# A table of formation energy and minimum direct gap for crystals of space group C2/m

We calculated the formation energy and minimum direct gap of 11 crystals of space group C2/m with WC, using SIESTA. The table shows the results. The mean atomic mass was not calculated with the method above. It follows from the chemical formula.

```
crystal,mean atomic mass (u),formation energy (eV/atom),minimum direct gap (eV)
Mg3ZnF8,24,-3.33,5.9
Mg2SiGeO6,25,-2.38,3.2
ZnSiO3,28,-2.28,3.0
Li2AgF3,30,-2.31,2.1
Ga2O3,37,-2.00,2.0
LuAlO3,50,-3.24,4.2
LuScO3,54,-3.61,3.8
Ba2LaVO6,56,-3.06,1.6
Ba4TiSnO8,60,-2.97,2.9
Ba4ZrSnO8,63,-3.02,3.2
Ba4HfSnO8,70,-3.04,3.2
```

As a tendency, the formation energy decreases as the minimum direct gap increases, so crystals with a larger minimum direct gap mostly show a lower formation energy. Compared with Ba2LaVO6, Mg2SiGeO6 has a larger minimum direct gap (3.2 eV against 1.6 eV) but a higher formation energy (-2.38 eV/atom against -3.06 eV/atom), which runs against the trend. The minimum direct gap of Mg3ZnF8, 5.9 eV, is the largest value in the table, and that of Ba2LaVO6, 1.6 eV, is the smallest.